**Crystals that contain gallium: formation energy, density and effective hole mass**

Calculated values of formation energy, density and effective hole mass are tabulated for 11 crystals that contain gallium. The method is LDA and the program CP2K.

<table>
<tr><th>crystal</th><th>formation energy (eV/atom)</th><th>density (g/cm³)</th><th>hole mass (mₑ)</th></tr>
<tr><td>AlGa3SbAs3 (Pmm2)</td><td>-0.2850</td><td>5.1</td><td>0.084</td></tr>
<tr><td>AlGaIn3As3P2 (Cm)</td><td>-0.2953</td><td>5.0</td><td>0.339</td></tr>
<tr><td>AlGa3SbP3 (Pmm2)</td><td>-0.3361</td><td>4.3</td><td>0.192</td></tr>
<tr><td>AlGaCdTe4 (I-4)</td><td>-0.3965</td><td>5.5</td><td>0.244</td></tr>
<tr><td>Ga2TeSe (P6_3mc)</td><td>-0.4199</td><td>5.4</td><td>0.154</td></tr>
<tr><td>Al2Ga4As3P3 (P-4m2)</td><td>-0.4319</td><td>4.3</td><td>0.187</td></tr>
<tr><td>Al3Ga2As2P3 (Cm)</td><td>-0.5020</td><td>3.7</td><td>0.241</td></tr>
<tr><td>Ga4TeSe2S (Cm)</td><td>-0.5301</td><td>5.1</td><td>0.224</td></tr>
<tr><td>Zn2GaAgS4 (I-42m)</td><td>-0.7741</td><td>4.6</td><td>0.435</td></tr>
<tr><td>ScGaN2 (R-3m)</td><td>-1.3511</td><td>5.9</td><td>0.665</td></tr>
<tr><td>AlGaO3 (I4/mcm)</td><td>-2.3250</td><td>5.3</td><td>1.332</td></tr>
</table>

- The effective hole mass ranges from 0.084 mₑ for AlGa3SbAs3 to 1.332 mₑ for AlGaO3.
- On the whole, the effective hole mass is smaller where the formation energy is higher.
- AlGaIn3As3P2 and Al2Ga4As3P3 go against this: AlGaIn3As3P2 has the higher formation energy (-0.2953 eV/atom against -0.4319 eV/atom), yet its effective hole mass is larger (0.339 mₑ against 0.187 mₑ).
- The tendency also fails for AlGa3SbP3 and Ga2TeSe. Although AlGa3SbP3 has the higher formation energy of the two (-0.3361 eV/atom, against -0.4199 eV/atom for Ga2TeSe), its effective hole mass is larger: 0.192 mₑ as opposed to 0.154 mₑ.

Bear in mind that LDA usually underestimates volumes slightly, and the densities are correspondingly a little high.